Calculated minimum optical phonon frequency, formation energy and Young's modulus of crystals of space group Imm2 that contain phosphorus

MACE calculations with MACE-MPA-0 supplied the minimum optical phonon frequency, formation energy and Young's modulus of the 13 crystals of space group Imm2 that contain phosphorus tabulated below. Only the formula is needed for the mean atomic mass, which is therefore not a result of the calculations.

| crystal | min. optical phonon at Γ (cm⁻¹) | formation energy (eV/atom) | mean atomic mass (u) | Young's modulus (GPa) |
|---|---|---|---|---|
| TaVP2 | 160 | −0.8311 | 73 | 325.2 |
| HfVP2 | 140 | −0.9181 | 73 | 225.0 |
| B3SbAsP | 118 | 0.0693 | 43 | 166.0 |
| Al3SbAsP | 80 | −0.3843 | 51 | 87.3 |
| In3AsP2 | 64 | −0.2397 | 80 | 69.0 |
| Al4InAs2P3 | 64 | −0.4945 | 47 | 98.3 |
| Ga3SbAsP | 62 | −0.2782 | 73 | 81.8 |
| Ga2In3P5 | 62 | −0.2954 | 64 | 88.3 |
| AlIn2SbP2 | 62 | −0.2348 | 73 | 70.6 |
| Al4GaIn2P7 | 58 | −0.4716 | 45 | 105.2 |
| Ga3BiAsP | 50 | −0.2112 | 87 | 67.0 |
| In3BiAsP | 39 | −0.1207 | 110 | 43.1 |
| In4BAsP4 | 35 | −0.0270 | 67 | 62.6 |

Between In4BAsP4, at 35 cm⁻¹, and TaVP2, at 160 cm⁻¹, lie all other minimum optical phonon frequencies of the table. The Young's modulus and the minimum optical phonon frequency mostly rise together in this table. Al4GaIn2P7 runs against this tendency: its Young's modulus of 105.2 GPa is higher than that of In3AsP2 (69.0 GPa), yet its minimum optical phonon frequency, 58 cm⁻¹, is lower than the 64 cm⁻¹ of In3AsP2. Split by whether they contain indium, the crystals give mean minimum optical phonon frequencies of 55 cm⁻¹ for the 7 that do and 102 cm⁻¹ for the others.